Net spin moment per atom and density of states near the Fermi level of crystals that contain nickel

Net spin moment per atom and density of states near the Fermi level were calculated for 12 crystals that contain nickel with PBE in FLEUR and are collected below.

| crystal | net moment per atom (μB) | DOS within 0.2 eV of the Fermi level (states/eV per atom) |
|---|---|---|
| Al3CoNi2 (Cmmm) | 0.06 | 0.581 |
| Ni4HCl (P2/m) | 0.33 | 1.192 |
| MnAl2Ni (P4/mmm) | 0.54 | 0.456 |
| Ni2Pt (Immm) | 0.58 | 1.508 |
| FeNi6Pt (Fm-3m) | 0.89 | 1.159 |
| MnNiGeSn (F-43m) | 1.05 | 0.874 |
| FeNi3 (Cu3Au type) | 1.20 | 0.746 |
| Fe2Ni5 (Immm) | 1.22 | 1.027 |
| MnFeNi6 (P4/mmm) | 1.24 | 0.712 |
| FeNi (P4/nmm) | 1.54 | 0.897 |
| MnFeNi2 (Pmmm) | 1.87 | 0.861 |
| Fe5Ni3 (Im-3m) | 1.95 | 1.448 |

No clear relation between net spin moment per atom and density of states near the Fermi level in this table.